For 6 crystals of the WC type, the degree of spin polarisation near the Fermi level, density of states near the Fermi level and maximum atomic spin moment were calculated with revPBE, using FLEUR, and are given in the following table. Before these calculations, the structures were relaxed with PBEsol. The column of mean atomic masses does not derive from the calculations. It follows from the composition given by the formula.

\begin{tabular}{lrrrr}
\hline
crystal & degree of spin polarisation (\%) & DOS within 0.2 eV of the Fermi level (states/eV per atom) & mean atomic mass (u) & max. spin moment of an atom (μB) \\
\hline
NiPd & 83 & 1.929 & 82.56 & 0.85 \\
CoPd & 73 & 0.987 & 82.68 & 1.98 \\
NiPt & 75 & 1.638 & 126.89 & 0.84 \\
CoPt & 63 & 0.956 & 127.01 & 1.95 \\
ErNb & 64 & 3.494 & 130.08 & 2.50 \\
ErHf & 84 & 7.468 & 172.88 & 2.44 \\
\hline
\end{tabular}

With respect to the maximum atomic spin moment, the extremes are ErNb at 2.50 μB and NiPt at 0.84 μB. A larger maximum atomic spin moment goes, as a rule, with a higher mean atomic mass.

A counterexample is provided by NiPd and NiPt. The maximum atomic spin moment is 0.85 μB for NiPd and 0.84 μB for NiPt, so that of NiPd is larger. The mean atomic mass is 82.56 u for NiPd and 126.89 u for NiPt, so that of NiPd is lower. The maximum atomic spin moment hardly distinguishes CoPd from CoPt (1.98 μB against 1.95 μB). The mean atomic mass, however, is 82.68 u for CoPd and 127.01 u for CoPt.